Survey of degree of spin polarisation near the Fermi level, volume per atom and density across crystals of four elements

The degree of spin polarisation near the Fermi level, volume per atom and density tabulated here were calculated for 8 crystals of four elements. The calculations used PBE and were run in GPAW. With PBE, calculated volumes are generally slightly too large, and densities correspondingly slightly too low.

| crystal | degree of spin polarisation (%) | volume per atom (Å³) | density (g/cm³) |
|---|---|---|---|
| K2MoBr3Cl3 (R3m) | 100 | 30.6 | 3.1 |
| CoGe2TeO6 (Fm-3m) | 99 | 12.1 | 5.9 |
| K2FeCoSe4 (C2) | 85 | 27.5 | 3.8 |
| CrCu2SnS4 (I-42m) | 73 | 20.7 | 4.3 |
| NbRuPb2O6 (P4/mmm) | 50 | 13.1 | 8.9 |
| NbCoNiIr (Pmmm) | 50 | 13.3 | 12.6 |
| CoNi2PtB2 (Fmm2) | 10 | 9.7 | 11.2 |
| IrMoTe2Se2 (P2/m) | 10 | 22.5 | 8.6 |

Crystals with a higher density tend, on the whole, to have a lower degree of spin polarisation near the Fermi level. NbCoNiIr and IrMoTe2Se2 illustrate an exception: the density of NbCoNiIr (12.6 g/cm³) is higher than that of IrMoTe2Se2 (8.6 g/cm³), but the degree of spin polarisation near the Fermi level of NbCoNiIr (50 %) is higher than that of IrMoTe2Se2 (10 %).